### Band gap and surface energy across films with (11-20) faces

I ran r2SCAN calculations in the unnamed plane-wave code for 10 films with (11-20) faces, and the table collects their band gap and surface energy.

```
crystal             crystal structure    film  band gap (eV)  surface energy (J/m²)
GaInAs2(11-20)                    R3m   6.2 Å            0.6                  0.634
CdSnO3(11-20)                     R-3   5.5 Å            1.8                  1.226
ZrHfCN(11-20)                     R3m   9.8 Å            0.0                  3.323
Sb3Te2(11-20)                    R-3m  10.5 Å            0.0                  0.436
Be3CdSeS3(11-20)                  R3m   7.2 Å            2.7                  0.221
V2C(11-20)                  CdI2 type   5.7 Å            0.0                  3.708
SiC(11-20)                       R-3m   4.6 Å            0.0                  2.566
Ti6NO2(11-20)                   P-31m   7.7 Å            0.0                  2.779
Cd3Hg2Se2S3(11-20)                R3m   6.4 Å            1.5                  0.359
RbBrO3(11-20)                     R3m   6.1 Å            5.0                  0.212
```

On the whole, band gap falls as surface energy rises in this table, with some exceptions. One case against the trend: for CdSnO3(11-20) the surface energy is 1.226 J/m² and the band gap is 1.8 eV, for Sb3Te2(11-20) the surface energy is 0.436 J/m² and the band gap is 0.0 eV. The higher surface energy here comes with the larger band gap. The highest surface energy in the table belongs to V2C(11-20) (3.708 J/m²), the lowest to RbBrO3(11-20) (0.212 J/m²).